## Results for tin interstitials in crystals that contain tin: maximum shift of a host atom and defect formation energy

The following 10 tin interstitials in crystals that contain tin are shown with maximum shift of a host atom and defect formation energy. The calculations used MACE-MPA-0 and were run in MACE.

| crystal | crystal structure | defect | max. shift of a host atom (Å) | defect formation energy (eV) |
|---|---|---|---|---|
| TiSn3S8 | R-3m | Sn interstitial, cell of 25 atoms | 0.30 | -0.09 |
| Si3Sn | C2 | Sn interstitial, cell of 33 atoms | 3.32 | 0.69 |
| Ge3Sn | P3m1 | Sn interstitial, cell of 33 atoms | 2.99 | 0.90 |
| Sn | diamond | Sn interstitial, cell of 33 atoms | 1.76 | 1.85 |
| CoCu2SnS4 | I-42m | Sn interstitial, cell of 33 atoms | 1.43 | 1.87 |
| Si4Sn | Cm | Sn interstitial, cell of 31 atoms | 2.58 | 2.35 |
| Si2GeSn | R3m | Sn interstitial, cell of 53 atoms | 1.20 | 2.84 |
| Si5Ge6Sn | Pmm2 | Sn interstitial, cell of 25 atoms | 1.62 | 2.85 |
| Cd2SnO4 | Pbam | Sn interstitial, cell of 29 atoms | 2.31 | 4.02 |
| TiSnPb2O6 | I4mm | Sn interstitial, cell of 31 atoms | 0.87 | 5.43 |

Sorting these crystals by maximum shift of a host atom gives no clear order in defect formation energy. All defects here are neutral. The energies refer to exchange of atoms with the pure elements.